We now look at 10 crystals of two elements. Their density of states near the Fermi level and Fermi velocity, as given below, come from RPBE calculations carried out in Elk. All structures had first been relaxed with PBE, and the calculations were then done on those structures. We should keep in mind that the mean atomic mass comes from the formula alone, not from the calculations.

| crystal | structure | mean atomic mass (u) | DOS within 0.2 eV of the Fermi level (states/eV per atom) | mean Fermi velocity (×10⁵ m/s) |
|---|---|---|---|---|
| AlFe | CsCl type | 41 | 1.116 | 3.06 |
| MnAl | CsCl type | 41 | 0.980 | 2.61 |
| Nb2W | P-3m1 | 123 | 0.948 | 4.80 |
| ZrAl | R-3m | 59 | 0.879 | 4.04 |
| NiSb | zinc blende | 90 | 0.856 | 6.62 |
| TaAl | R-3m | 104 | 0.639 | 4.75 |
| SnPb | I-4m2 | 163 | 0.575 | 11.63 |
| CoSi | zinc blende | 44 | 0.515 | 5.62 |
| AlP | rock salt | 29 | 0.331 | 6.41 |
| NbGe2 | I4/mmm | 79 | 0.315 | 6.92 |

AlFe has the highest density of states near the Fermi level of the table, 1.116 states/eV per atom. At the other end is NbGe2, with 0.315 states/eV per atom. There is a general tendency for the Fermi velocity to be lower in crystals whose density of states near the Fermi level is higher. Compare NiSb with CoSi. Although the density of states near the Fermi level of NiSb (0.856 states/eV per atom) is higher than that of CoSi (0.515 states/eV per atom), the Fermi velocity of NiSb (6.62 ×10⁵ m/s) is higher than that of CoSi (5.62 ×10⁵ m/s).